Results for crystals of the Cu3Au type that contain rhodium: density, product of resistivity and mean free path, volume per atom and Drude plasma energy

We calculated the density, product of resistivity and mean free path, volume per atom and Drude plasma energy of 10 crystals of the Cu3Au type that contain rhodium with PBEsol in VASP and give the results in the table.

| crystal | density (g/cm³) | resistivity × mean free path (×10⁻¹⁶ Ω m²) | volume per atom (Å³) | Drude plasma energy (eV) |
|---|---|---|---|---|
| TaRh3 | 14.3 | 9.7 | 14.225 | 5.615 |
| Cu3Rh | 10.2 | 8.4 | 12.000 | 4.939 |
| TiRh3 | 10.8 | 6.9 | 13.705 | 6.130 |
| Co3Rh | 10.2 | 4.9 | 11.335 | 6.713 |
| CuRh3 | 11.8 | 4.8 | 13.107 | 6.258 |
| AgRh3 | 12.1 | 4.8 | 14.237 | 6.212 |
| CoRh3 | 11.8 | 4.5 | 12.913 | 7.357 |
| RhRu3 | 12.6 | 4.4 | 13.380 | 9.233 |
| Rh3Ru | 12.7 | 3.9 | 13.447 | 8.880 |
| RhIr3 | 20.3 | 3.8 | 13.922 | 9.916 |

The volume per atom ranges from 11.335 Å³ for Co3Rh up to 14.237 Å³ for AgRh3. The density and the volume per atom tend to go together. A higher density usually comes with a larger volume per atom. One case against the tendency: RhRu3 has a density of 12.6 g/cm³ and TiRh3 one of 10.8 g/cm³, but the volume per atom of RhRu3 (13.380 Å³) is smaller than that of TiRh3 (13.705 Å³). For reference, density is mean atomic mass over volume per atom. When mass is given in u and volume in Å³, the factor 1.6605 converts the ratio to g/cm³.